# Point defects in crystals that contain silicon compared by maximum gap near the Fermi level, maximum shift of a host atom and defect formation energy

This entry covers 9 point defects in crystals that contain silicon. Their maximum gap near the Fermi level, maximum shift of a host atom and defect formation energy come from PBEsol calculations run in VASP 6.6.1.

<table>
<tr><th>crystal</th><th>crystal structure</th><th>defect</th><th>max. gap near the Fermi level (eV)</th><th>max. shift of a host atom (Å)</th><th>defect formation energy (eV)</th></tr>
<tr><td>Zr2HfSiO8</td><td>I-4</td><td>O vacancy (4-fold site), cell of 23 atoms</td><td>2.2</td><td>0.216</td><td>5.853</td></tr>
<tr><td>Si3GeO8</td><td>Cmmm</td><td>O interstitial, cell of 25 atoms</td><td>3.8</td><td>0.690</td><td>4.317</td></tr>
<tr><td>HfSiC2</td><td>P6_3mc</td><td>Si-on-C antisite (next to 1 Hf and 3 Si), cell of 32 atoms</td><td>0.6</td><td>0.740</td><td>0.743</td></tr>
<tr><td>Zn3SiGe2N6</td><td>C2/m</td><td>Zn vacancy (site 1 of 2), cell of 35 atoms</td><td>1.5</td><td>0.159</td><td>2.084</td></tr>
<tr><td>Si2GeSnO8</td><td>C2/m</td><td>Ge-on-Si antisite, cell of 36 atoms</td><td>2.4</td><td>0.088</td><td>2.896</td></tr>
<tr><td>SiC</td><td>P6_3mc</td><td>C-on-Si antisite (site 3 of 3), cell of 48 atoms</td><td>1.8</td><td>0.221</td><td>3.244</td></tr>
<tr><td>SiP</td><td>–</td><td>Si-on-P antisite (site 1 of 3), sheet, cell of 36 atoms</td><td>1.2</td><td>0.135</td><td>2.303</td></tr>
<tr><td>Ru4Si3Ge</td><td>R3</td><td>H interstitial, cell of 33 atoms</td><td>0.2</td><td>0.100</td><td>0.548</td></tr>
<tr><td>TiSi4C5</td><td>R3m</td><td>Si-on-Ti antisite, cell of 40 atoms</td><td>1.3</td><td>0.131</td><td>-0.309</td></tr>
</table>

Of all the crystals listed, the O vacancy in Zr2HfSiO8 comes out with the highest defect formation energy (5.853 eV), while the Si-on-Ti antisite in TiSi4C5 has the lowest (-0.309 eV). A higher defect formation energy tends to come with a larger maximum gap near the Fermi level in this table. The Si-on-C antisite in HfSiC2 does not fit this tendency. Its defect formation energy is higher than that of the Si-on-Ti antisite in TiSi4C5 (0.743 eV against -0.309 eV), yet its maximum gap near the Fermi level is smaller (0.6 eV against 1.3 eV).